For 11 films with (11-20) faces, the electron affinity and minimum direct gap listed here were calculated with PBE0@PBE, using GPAW. All structures had first been relaxed with r2SCAN.

| crystal | crystal structure | film | electron affinity (eV) | minimum direct gap (eV) |
|---|---|---|---|---|
| NaNbO3(11-20) | R3c | 5.5 Å | 1.433 | 6.024 |
| BaMgC2O6(11-20) | R-3m | 10.1 Å | 1.609 | 6.782 |
| YAlO3(11-20) | R-3c | 10.5 Å | 1.656 | 6.538 |
| Ba2TlPCl2(11-20) | P-6m2 | 6.6 Å | 1.915 | 1.506 |
| KInS2(11-20) | R-3m | 7.9 Å | 2.171 | 4.191 |
| MgTe(11-20) | wurtzite | 6.8 Å | 2.519 | 4.179 |
| ZnCdTe2(11-20) | P3m1 | 8.8 Å | 3.041 | 3.195 |
| GeSnSeS(11-20) | R3m | 4.0 Å | 3.164 | 2.724 |
| CaGaGeH(11-20) | P3m1 | 6.2 Å | 3.183 | 1.588 |
| Al2SbP(11-20) | R3m | 12.4 Å | 3.702 | 2.337 |
| Cd2HgS3(11-20) | P3m1 | 8.3 Å | 3.996 | 2.859 |

Between Ba2TlPCl2(11-20) and BaMgC2O6(11-20) lies the full spread in minimum direct gap, from 1.506 eV to 6.782 eV. Where the minimum direct gap is larger, the electron affinity is usually smaller. For Cd2HgS3(11-20), the minimum direct gap of 2.859 eV exceeds the 1.506 eV of Ba2TlPCl2(11-20), yet its electron affinity is larger, 3.996 eV against 1.915 eV, contrary to the trend. Splitting the table, the 3 crystals that contain oxygen average 6.448 eV in minimum direct gap, and the rest 2.822 eV.